## Computed density, mean nearest-neighbour distance and formation energy for crystals of space group P2_1/m

We calculated the density, mean nearest-neighbour distance and formation energy of 12 crystals of space group P2_1/m with LDA, using SIESTA, and list them in the following table. Mean atomic masses follow directly from the formulas and are not calculation results.

| crystal | density (g/cm³) | mean nearest-neighbour distance (Å) | formation energy (eV/atom) | mean atomic mass (u) |
|---|---|---|---|---|
| Ni6MoSn | 10.1 | 2.46 | −0.16 | 70.9 |
| AgBiO2 | 8.4 | 2.08 | −0.94 | 87.2 |
| NbPtSe4 | 8.1 | 2.53 | −0.58 | 100.6 |
| PtSnSe4 | 7.7 | 2.58 | −0.37 | 104.9 |
| ZrPtSe4 | 7.5 | 2.57 | −0.85 | 100.4 |
| TiMoTe4 | 7.3 | 2.72 | −0.48 | 109.0 |
| CoPdSi2 | 7.3 | 2.29 | −0.66 | 55.4 |
| CdSnO2 | 6.6 | 2.12 | −1.30 | 65.8 |
| ZrTe2S | 6.4 | 2.71 | −0.99 | 94.6 |
| TiSnSe4 | 5.7 | 2.59 | −0.74 | 80.4 |
| RbY2AgF8 | 4.9 | 2.25 | −3.71 | 43.6 |
| MgSnO2 | 4.7 | 2.03 | −2.08 | 43.8 |

Ni6MoSn has the highest density (10.1 g/cm³) and MgSnO2 the lowest density (4.7 g/cm³). In most cases, the higher the density, the higher the formation energy. Compared with TiMoTe4, AgBiO2 has a higher density (8.4 g/cm³ versus 7.3 g/cm³) and yet a lower formation energy (−0.94 eV/atom versus −0.48 eV/atom).

Volumes from LDA tend to be slightly below measured values, which makes the densities slightly too high.